For this exercise we took 11 crystals that contain oxygen and calculated their density, volume per atom and formation energy with r2SCAN, using the unnamed plane-wave code. The results are in the table. We did not calculate the mean atomic mass. It came straight from the formula of each crystal.

| crystal | density (g/cm³) | volume per atom (Å³) | formation energy (eV/atom) | mean atomic mass (u) |
|---|---|---|---|---|
| TiPb2O6 (C222) | 4.35 | 23.69 | -1.40 | 62 |
| ZrSiO4 (P-3m1) | 2.26 | 22.41 | -3.02 | 31 |
| Sb4PIO4 (C2/m) | 6.23 | 18.88 | -0.81 | 71 |
| SiO2 (Pna2_1) | 2.26 | 14.70 | -3.02 | 20 |
| Ti4In2CO (P-3m1) | 6.36 | 14.65 | -1.13 | 56 |
| K2TaNbO6 (P4mm) | 5.80 | 12.83 | -2.85 | 45 |
| CaNiO2 (Cmcm) | 4.39 | 12.36 | -2.07 | 33 |
| Ti2RuWO8 (Cm) | 5.81 | 12.12 | -2.47 | 42 |
| GdY3Ti4O12 (Pm) | 5.79 | 11.57 | -3.53 | 40 |
| TiVW2O8 (Cm) | 7.33 | 11.23 | -2.45 | 50 |
| Al2GaInO6 (P-6m2) | 5.12 | 10.84 | -2.23 | 33 |

The highest formation energy in the table belonged to Sb4PIO4, with -0.81 eV/atom, and the lowest to GdY3Ti4O12, with -3.53 eV/atom. Next we compared the formation energy with the mean atomic mass. Crystals with a higher formation energy mostly had a higher mean atomic mass as well, though not in every case. Not all crystals followed this. Compared with K2TaNbO6, CaNiO2 had a higher formation energy, -2.07 eV/atom against -2.85 eV/atom, and still a lower mean atomic mass, 33 u against 45 u.